### Table of bulk modulus and heat capacity at 300 K for crystals of the Cu3Au type that contain copper

For 9 crystals of the Cu3Au type that contain copper, the bulk modulus and heat capacity at 300 K were calculated with PBEsol using VASP 6.6.1. The results are given in the table.

```
crystal  bulk modulus (GPa)  isobaric heat capacity at 300 K (J/(K·mol of atoms))
CuMo3                 251.0                                                    24
CuIr3                 321.1                                                    25
CuAu3                 173.0                                                    26
LiCu3                 108.9                                                    23
Cu3Pd                 175.8                                                    24
Cu3Au                 169.1                                                    25
InCu3                 131.6                                                    25
Cu3Sn                 130.2                                                    25
Cu3Rh                 192.7                                                    25
```

The bulk modulus ranges from 108.9 GPa for LiCu3 to 321.1 GPa for CuIr3. In this set of crystals, the heat capacity at 300 K does not follow the bulk modulus in any clear way.